The following table covers 11 crystals of space group F-43m. The net spin moment per atom and formation energy given there were calculated in VASP with PBE+U. I should add that the mean atomic mass comes from the formula, not from the calculations.

```
crystal    net moment per atom (μB)  mean atomic mass (u)  formation energy (eV/atom)
Gd4MgRu                         5.0                125.73                       −0.19
Gd4AlCo                         4.9                119.15                       −0.21
MnFeNi4O8                       1.1                 33.82                       −1.34
Mn4ZnCoO8                       0.9                 33.72                       −1.85
Mn4FeCoO8                       0.6                 33.04                       −1.83
MnZnCo4O8                       0.4                 34.57                       −1.55
NiCu4F7                         0.2                 37.16                       −1.59
NiAg4F7                         0.1                 51.93                       −1.46
FeNi4CuO8                       0.1                 34.44                       −1.16
Li4FeF7                         0.0                 18.05                       −3.04
Ni4GeSnO8                       0.0                 39.58                       −1.62
```

There is a general tendency for the mean atomic mass to be higher where the formation energy is higher. This does not hold for MnFeNi4O8 and Ni4GeSnO8. The formation energy of MnFeNi4O8 is higher, at −1.34 eV/atom against −1.62 eV/atom, but its mean atomic mass is lower, at 33.82 u against 39.58 u. Of the crystals in the table, Gd4MgRu has the highest formation energy, at −0.19 eV/atom, and Li4FeF7 has the lowest formation energy, at −3.04 eV/atom.